# Calculated mean nearest-neighbour distance, formation energy and density of states near the Fermi level of crystals that contain silicon

Calculations with VASP at the optB86b-vdW level furnish the mean nearest-neighbour distance, formation energy and density of states near the Fermi level of the 13 crystals that contain silicon collected in the following table. The mean atomic mass depends only on the formula and is therefore not a calculated quantity.

```
crystal	mean atomic mass (u)	mean nearest-neighbour distance (Å)	formation energy (eV/atom)	DOS within 0.2 eV of the Fermi level (states/eV per atom)
Ni2RuSi6 (Immm)	43.0	2.360	-0.36	0.242
SrZnSi (P6_3/mmc)	60.4	2.757	-0.48	0.219
Ni2ReSi (Heusler)	82.9	2.501	0.11	1.187
Co2Ni2Si3Ge (Pm)	49.0	2.282	-0.46	0.377
TiWSi4 (F222)	57.3	2.511	-0.42	0.330
Pd2SiGe (P2_1/m)	78.4	2.469	-0.49	0.271
VNi2Si (Heusler)	49.1	2.458	-0.37	0.851
SiSn (NiAs type)	73.4	2.836	0.35	0.534
NiSi (P2_13)	43.4	2.362	-0.39	0.339
Ni2SiGe (P2_1/m)	54.5	2.308	-0.41	0.281
PdSi (NiAs type)	67.3	2.510	-0.37	0.508
SrZn2Si2 (P-3m1)	54.9	2.612	-0.10	0.551
Ir4SiGe (R-3m)	144.9	2.443	-0.19	0.884
```

- Of the crystals in the table, Ni2ReSi has the highest density of states near the Fermi level, at 1.187 states/eV per atom, and SrZnSi the lowest, at 0.219 states/eV per atom.
- A higher density of states near the Fermi level tends to accompany a higher formation energy in this table.
- The tendency does not hold for Co2Ni2Si3Ge and Ni2RuSi6. Although the density of states near the Fermi level of Co2Ni2Si3Ge is higher (0.377 states/eV per atom as against 0.242 states/eV per atom), its formation energy of -0.46 eV/atom is lower than the -0.36 eV/atom of Ni2RuSi6.